Calculated maximum shift of a host atom and defect formation energy for silicon interstitials

This table holds the calculated maximum shift of a host atom and defect formation energy of 9 silicon interstitials. The calculations were done in the unnamed plane-wave code at the PBE level.

| crystal | crystal structure | defect | max. shift of a host atom (Å) | defect formation energy (eV) |
|---|---|---|---|---|
| SiC | P6_3mc | Si interstitial, cell of 33 atoms | 0.199 | 10.0 |
| HfSi | Pnma | Si interstitial, cell of 33 atoms | 0.321 | 6.0 |
| HfPdSi | Pnma | Si interstitial, cell of 25 atoms | 0.434 | 4.2 |
| SnGeSiC | Pm | Si interstitial, cell of 25 atoms | 0.505 | 3.7 |
| Si7Ge4Sn | Cm | Si interstitial, cell of 25 atoms | 1.583 | 3.2 |
| ScInSi2O7 | C2 | Si interstitial, cell of 34 atoms | 0.656 | 3.2 |
| Co2NiSi6 | I4/mmm | Si interstitial, cell of 46 atoms | 1.968 | 2.6 |
| Co4NiSi10 | C2/m | Si interstitial, cell of 31 atoms | 1.951 | 2.5 |
| Si3Ge3Sn2 | Pm | Si interstitial, cell of 33 atoms | 0.766 | 2.2 |

In most cases, the crystal with the higher defect formation energy has the smaller maximum shift of a host atom. The Si interstitial in Co2NiSi6 and the Si interstitial in Si3Ge3Sn2 go against this tendency. With a defect formation energy of 2.6 eV, the Si interstitial in Co2NiSi6 is above the Si interstitial in Si3Ge3Sn2 (2.2 eV), while the maximum shift of a host atom of the Si interstitial in Co2NiSi6, 1.968 Å, is larger than that of the Si interstitial in Si3Ge3Sn2, 0.766 Å. The defect formation energy is highest for the Si interstitial in SiC (10.0 eV) and lowest for the Si interstitial in Si3Ge3Sn2 (2.2 eV).

The defects are neutral, and their energies are given for atoms exchanged with the pure elements.